# Crystals of three elements: Debye temperature, density, longitudinal speed of sound and bulk modulus

Below are the Debye temperature, density, longitudinal speed of sound and bulk modulus of 13 crystals of three elements. All values were calculated with MACE-MPA-0 in MACE.

```
crystal   structure  elastic Debye temperature (K)  density (g/cm³)  longitudinal speed of sound (km/s)  bulk modulus (GPa)
KCuO         P4/mmm                            293            3.193                                4.23                  32
GaInTe2      P4/mmm                            188            6.407                                3.29                  44
MgAl10In       C2/m                            332            3.209                                5.59                  72
Mg4ZnS5        I4/m                            494            3.062                                6.63                  73
Cu4SiP10        R3m                            392            3.898                                5.63                  76
HfTiS4         Cmmm                            301            4.652                                5.12                  83
Na2TiO3        Immm                            689            3.572                                7.77                 113
Mg3CoO4          Pm                            551            3.341                                7.54                 126
Pd5PtC2          C2                            241           11.449                                4.10                 148
Pd3PtSi4       Amm2                            356            9.171                                5.15                 161
Al3In2N5       R-3m                            699            6.152                                8.05                 226
HfTiN2         P3m1                            574            9.895                                6.79                 264
Hf3NbC4       Pm-3m                            603           11.441                                7.04                 296
```

Crystals with a higher bulk modulus mostly have a higher density as well. Mg3CoO4 and GaInTe2 break the pattern. The bulk modulus is 126 GPa for Mg3CoO4 and 44 GPa for GaInTe2, yet the density of Mg3CoO4, 3.341 g/cm³, is lower than the 6.407 g/cm³ of GaInTe2. The density of Pd5PtC2, 11.449 g/cm³, is the highest value in the table, and that of Mg4ZnS5, 3.062 g/cm³, is the lowest.